For 9 crystals that contain iron, the density of states near the Fermi level and degree of spin polarisation near the Fermi level were calculated with PBEsol using GPAW 26.7.0, and the results are given in the following table.

```
crystal             DOS within 0.2 eV of the Fermi level (states/eV per atom)  degree of spin polarisation (%)
Ga2Fe3Mo3 (R-3m)                                                        0.726                            20.29
AlFeBi2O6 (P4/mmm)                                                      0.305                            59.12
MgFeO2 (R-3m)                                                           0.406                           100.00
Fe2NiCu2 (Immm)                                                         0.738                            46.47
FeCoNiPd (P2/m)                                                         0.918                            67.48
Fe6CoPd (Amm2)                                                          0.777                            49.63
Fe7Ni (Cmmm)                                                            1.004                            20.32
FeMo2B2 (P4/mbm)                                                        0.538                            32.81
FeMo7 (Im-3m)                                                           0.688                            14.38
```

No clear relation between the density of states near the Fermi level and the degree of spin polarisation near the Fermi level was apparent in this table. Of the crystals in the table, Fe7Ni had the highest density of states near the Fermi level, at 1.004 states/eV per atom, and AlFeBi2O6 the lowest, at 0.305 states/eV per atom.